## Sommerfeld coefficient and maximum lasting d-shell moment of crystals of two elements

The table below lists the Sommerfeld coefficient and maximum lasting d-shell moment of 6 crystals of two elements, calculated with PBEsol+DMFT in w2dynamics. The atomic positions and cell shapes had already been relaxed with r2SCAN, not with the method used for these calculations. The calculations assume a paramagnet at 600 K.

<table>
<tr><th>crystal</th><th>structure</th><th>Sommerfeld coefficient γ (mJ/(K²·mol of atoms))</th><th>max. lasting moment of a d shell (μB)</th></tr>
<tr><td>V2Ga</td><td>I4/mmm</td><td>2.818</td><td>0.31</td></tr>
<tr><td>Ni3Mo</td><td>Pmmn</td><td>2.548</td><td>0.15</td></tr>
<tr><td>Rh2W</td><td>Cmcm</td><td>2.080</td><td>0.07</td></tr>
<tr><td>WMo</td><td>P4/nmm</td><td>1.441</td><td>0.04</td></tr>
<tr><td>NbRh3</td><td>Cu3Au type</td><td>1.442</td><td>0.03</td></tr>
<tr><td>Pd2W</td><td>I4/mmm</td><td>1.391</td><td>0.01</td></tr>
</table>

There is a general trend for the Sommerfeld coefficient and the maximum lasting d-shell moment to rise together, although it does not hold for every crystal. The rule does not hold for every pair. Although NbRh3 has the larger Sommerfeld coefficient (1.442 mJ/(K²·mol of atoms), compared with 1.441 mJ/(K²·mol of atoms) for WMo), its maximum lasting d-shell moment of 0.03 μB is smaller than the 0.04 μB of WMo. If we split the table into crystals that contain tungsten and those that do not, the 3 in the first group have a mean Sommerfeld coefficient of 1.637 mJ/(K²·mol of atoms) and the rest a mean of 2.269 mJ/(K²·mol of atoms). Pd2W and V2Ga mark the lower and upper limits of the Sommerfeld coefficient, with 1.391 mJ/(K²·mol of atoms) and 2.818 mJ/(K²·mol of atoms) respectively.